### Table of mean nearest-neighbour distance, surface energy and net spin moment per atom for films with (11-20) faces

Below are mean nearest-neighbour distance, surface energy and net spin moment per atom of 19 films with (11-20) faces, all computed with PBE using Quantum ESPRESSO 7.5.

```
crystal,crystal structure,film,mean nearest-neighbour distance (Å),surface energy (J/m²),net moment per atom (μB)
Rb2LiFeF6(11-20),P-3m1,12.1 Å,2.114,0.2,0.5
CdNiSe2(11-20),R3m,4.1 Å,2.351,0.3,0.2
MnFeTe2(11-20),P-3m1,4.1 Å,2.679,0.3,2.0
CrAgS2(11-20),R3m,3.5 Å,2.325,0.4,0.8
VMnBi2(11-20),P-3m1,4.2 Å,2.811,0.5,1.5
MnCoPb(11-20),P6_3/mmc,4.5 Å,2.546,0.5,1.6
CrSb(11-20),NiAs type,4.0 Å,2.705,0.7,1.5
BaMnO3(11-20),P6_3/mmc,11.5 Å,2.071,0.7,0.6
CrSi(11-20),P6_3/mmc,4.2 Å,2.336,0.9,1.0
FeSb(11-20),NiAs type,8.0 Å,2.564,1.2,1.0
MnCoGe(11-20),P6_3/mmc,4.1 Å,2.476,1.5,1.5
FePd(11-20),R-3m,5.4 Å,2.518,1.6,1.7
CoPd(11-20),R-3m,5.4 Å,2.467,1.7,1.1
NiPd(11-20),R-3m,4.0 Å,2.503,1.7,0.6
MnAlNi(11-20),P6_3/mmc,4.1 Å,2.502,1.8,1.2
NiCu(11-20),R-3m,5.0 Å,2.432,2.0,0.2
FeNi(11-20),R-3m,5.0 Å,2.431,2.2,1.8
CoNiRu(11-20),P3m1,3.9 Å,2.385,2.4,0.9
TiNbN2(11-20),P-6m2,5.9 Å,2.032,2.5,0.1
```

A larger mean nearest-neighbour distance mostly goes with a larger net spin moment per atom. An exception: FeSb(11-20) has the larger mean nearest-neighbour distance (2.564 Å against 2.431 Å for FeNi(11-20)) but a smaller net spin moment per atom (1.0 μB against 1.8 μB).